**Nitrogen vacancies and their maximum shift of a host atom, maximum atomic spin moment, outward shift of the neighbours and defect formation energy**

We calculated the maximum shift of a host atom, maximum atomic spin moment, outward shift of the neighbours and defect formation energy of 9 nitrogen vacancies with PBEsol, using the unnamed plane-wave code. The results are given in the table.

```
crystal  crystal structure                                               defect  max. shift of a host atom (Å)  max. spin moment of an atom (μB)  mean outward shift of neighbours (Å)  defect formation energy (eV)
PdN2O6                   –                   N vacancy, sheet, cell of 35 atoms                          1.229                              0.27                                 −0.37                         2.144
LiGe2N3             Cmc2_1            N vacancy (3-fold site), cell of 35 atoms                          0.233                              0.11                                 −0.11                         3.103
Co3CuN               Pm-3m                          N vacancy, cell of 34 atoms                          0.113                              1.46                                 −0.11                         0.842
Si3N4                I-43d                          N vacancy, cell of 55 atoms                          0.100                              0.05                                 −0.06                         5.502
ScAl2N3             P6_3mc  N vacancy (next to 1 Al and 3 Sc), cell of 47 atoms                          0.067                              0.09                                 −0.06                         4.248
Li2PNO2             Cmc2_1                          N vacancy, cell of 47 atoms                          0.111                              0.08                                 −0.02                         4.140
AlN               wurtzite                          N vacancy, cell of 47 atoms                          0.083                              0.04                                 −0.02                         6.078
MgSiN2              Pna2_1            N vacancy (site 1 of 2), cell of 31 atoms                          0.154                              0.06                                  0.02                         5.454
ScAlN2                P3m1  N vacancy (next to 3 Al and 1 Sc), cell of 35 atoms                          0.121                              0.10                                  0.04                         4.734
```

The N vacancy in AlN has the highest defect formation energy, at 6.078 eV, and the N vacancy in Co3CuN the lowest, at 0.842 eV. Crystals with a higher defect formation energy mostly have a smaller maximum atomic spin moment.

The tendency does not hold for the N vacancy in ScAlN2 and the N vacancy in Li2PNO2. Although the defect formation energy of the N vacancy in ScAlN2 is higher (4.734 eV against 4.140 eV), its maximum atomic spin moment is larger (0.10 μB against 0.08 μB). The 3 crystals that contain aluminium have a mean defect formation energy of 5.020 eV. The others have a mean of 3.531 eV. All defects are neutral, and their energies refer to exchange of atoms with the pure elements.